**Crystals that contain hafnium: density of states near the Fermi level and net spin moment per atom**

We ran PBE calculations in VASP 6.6.1 for 8 crystals that contain hafnium. The table shows the resulting density of states near the Fermi level and net spin moment per atom. Whether each of these crystals can be made is an open question here. These calculations do not answer it. Some have never been made.

| crystal | structure | DOS within 0.2 eV of the Fermi level (states/eV per atom) | net moment per atom (μB) |
|---|---|---|---|
| HfMnNi2O6 | R3 | 0.78 | 0.41 |
| Hf4CoCu | C2/m | 0.77 | 0.12 |
| HfV2WSi4 | Pm | 0.72 | 0.08 |
| HfVAsP | Imm2 | 0.64 | 0.17 |
| HfTiVN3 | Imm2 | 0.52 | 0.17 |
| Hf2VN3 | I4/mmm | 0.44 | 0.23 |
| HfTi2Cr2N5 | R3m | 0.36 | 0.41 |
| ZrHfVO6 | P3m1 | 0.34 | 0.11 |

The table shows no clear link between density of states near the Fermi level and net spin moment per atom. HfMnNi2O6 and Hf4CoCu have nearly the same density of states near the Fermi level, 0.78 states/eV per atom and 0.77 states/eV per atom. Their net spin moment per atom differs clearly: 0.41 μB against 0.12 μB.